Surface energy and mean nearest-neighbour distance across films that contain carbon

I ran 18 films that contain carbon through UPET at the PET-OMat-S level. The table gives their surface energy and mean nearest-neighbour distance.

| crystal | crystal structure | film | surface energy (J/m²) | mean nearest-neighbour distance (Å) |
|---|---|---|---|---|
| YTaC2(11-20) | R-3m | 6.5 Å | 2.13 | 2.145 |
| ZrHfC(100) | Pmn2_1 | 6.6 Å | 2.27 | 2.174 |
| Sc3RuC4(100) | Immm | 8.2 Å | 1.56 | 1.857 |
| WSiC2(11-20) | R3m | 9.3 Å | 1.91 | 1.898 |
| Hf4C3N(11-20) | R-3m | 6.5 Å | 3.09 | 2.126 |
| WMo2C3(010) | Cm | 8.7 Å | 3.52 | 2.122 |
| Ti3CN2(10-10) | P-3m1 | 10.5 Å | 3.00 | 2.023 |
| SiSnC2(11-20) | R3m | 8.4 Å | 1.78 | 1.922 |
| VC(001) | rock salt | 22.6 Å | 1.00 | 2.046 |
| Si3Ge3Sn2C2(010) | Cm | 7.5 Å | 0.77 | 2.093 |
| Ta2NbSiC2(110) | I4mm | 8.7 Å | 1.57 | 2.209 |
| TaSi2C3(11-20) | P3m1 | 8.5 Å | 1.17 | 1.806 |
| Ti3NbAl2C2(11-20) | P3m1 | 6.1 Å | 2.33 | 2.208 |
| Ta2NbC3(100) | C2/m | 13.3 Å | 1.21 | 2.184 |
| Ge5C3(010) | Cm | 5.0 Å | 0.28 | 1.887 |
| Ge4SnC(11-20) | P3m1 | 5.8 Å | 0.18 | 2.267 |
| ZrTi2CN2(110) | I4mm | 4.4 Å | 1.33 | 2.093 |
| V3CN2(10-10) | P-3m1 | 5.1 Å | 2.08 | 1.881 |

For mean nearest-neighbour distance, Ge4SnC(11-20) is at the top with 2.267 Å. TaSi2C3(11-20) is at the bottom with 1.806 Å. Sorting by mean nearest-neighbour distance doesn't put the surface energies in any clear order. A similar mean nearest-neighbour distance doesn't mean a similar surface energy. WSiC2(11-20) has 1.898 Å and Ge5C3(010) has 1.887 Å, yet their surface energies are 1.91 J/m² and 0.28 J/m².